Calculated values: density of states near the Fermi level and change in volume per atom of point defects in crystals that contain tin

This table covers 19 point defects in crystals that contain tin. Their density of states near the Fermi level and change in volume per atom were obtained from calculations with PBEsol in the unnamed code.

| crystal | crystal structure | defect | DOS within 0.4 eV of the Fermi level (states/eV per atom) | change in volume (%) |
|---|---|---|---|---|
| SiSn | Cm | 12.5% Ga | 0.155 | -3.318 |
| NaSn2 | C2/m | Ge-doped, cell of 24 atoms | 0.188 | -1.713 |
| CdSnSb2 | R3m | Ga-doped, cell of 28 atoms | 0.240 | -1.598 |
| Cu3AuSn4 | P-3m1 | Fe-doped, cell of 32 atoms | 0.383 | -0.747 |
| Ti2SnC | P6_3/mmc | V-doped, +1.6% biaxial strain in the (0001) plane, cell of 32 atoms | 0.534 | -0.424 |
| Si2Ge3Sn5 | R3m | In-doped, cell of 30 atoms | 0.149 | -0.393 |
| SiGe2Sn | Pmn2_1 | In-doped, cell of 32 atoms | 0.097 | -0.221 |
| Au5Sn | R32 | 2.5% Ga | 0.256 | -0.006 |
| SiGe6Sn | R3m | Al-doped, cell of 32 atoms | 0.127 | 0.151 |
| Zr2Hf3Sn | Pmm2 | 12.5% Pb | 0.941 | 0.278 |
| Si3Ge4Sn | Cm | Al-doped, cell of 32 atoms | 0.118 | 0.499 |
| Si2Ge2SnC | Cm | Bi-doped, cell of 36 atoms | 0.163 | 0.673 |
| Si2GeSn | P-6m2 | Bi-doped, cell of 32 atoms | 0.175 | 0.827 |
| Si2GeSn2 | Imm2 | 12.5% As | 0.175 | 1.162 |
| La3Ag4Sn4 | Immm | Ba-doped, cell of 33 atoms | 0.332 | 1.254 |
| Si7Sn5 | Cm | 14.3% As | 0.252 | 1.479 |
| Si3GeSn4 | R3m | 25% In, +1% biaxial strain in the (0001) plane | 0.258 | 2.013 |
| ScAgSn | P-62m | 11.1% Pb | 0.462 | 2.435 |
| Ge7SnC4 | Cm | 25% Ga | 0.178 | 9.924 |

Across the table, the change in volume per atom and the density of states near the Fermi level vary without a recognizable connection. The mean density of states near the Fermi level is 0.167 states/eV per atom for the 10 crystals that contain silicon and 0.390 states/eV per atom for all other crystals in the table. Of all entries, the highest density of states near the Fermi level belongs to Zr2Hf3Sn with 12.5% Pb (0.941 states/eV per atom) and the lowest density of states near the Fermi level to In-doped SiGe2Sn (0.097 states/eV per atom).